Point defects in crystals that contain silicon: maximum gap near the Fermi level and maximum atomic spin moment

This entry collects maximum gap near the Fermi level and maximum atomic spin moment of 7 point defects in crystals that contain silicon. We calculated everything with mBJ, using VASP. The structures used here were relaxed with HSE06 first.

| crystal | crystal structure | defect | max. gap near the Fermi level (eV) | max. spin moment of an atom (μB) |
|---|---|---|---|---|
| CdSiP2 | I-42d | Ti-doped, cell of 40 atoms | 0.936 | 1.382 |
| Si5SnN8 | Pm | N vacancy (site 4 of 8), cell of 27 atoms | 1.136 | 0.223 |
| Si3Sn3N8 | C2 | Sn vacancy (site 2 of 2), cell of 27 atoms | 1.903 | 0.604 |
| MgSiN2 | Pna2_1 | Ge-doped, cell of 32 atoms | 1.949 | 0.387 |
| SiN2 | Pa-3 | Se-doped, cell of 24 atoms | 2.923 | 0.352 |
| Si3N4 | P6_3/m | Pd-doped, cell of 42 atoms | 3.322 | 0.809 |
| SiO2 | I-42d | 25% Bi | 4.070 | 0.378 |

Sorting by maximum gap near the Fermi level leaves the maximum atomic spin moment column without any clear trend. Of all crystals in the table, Ti-doped CdSiP2 has the largest maximum atomic spin moment (1.382 μB) and the N vacancy in Si5SnN8 the smallest maximum atomic spin moment (0.223 μB).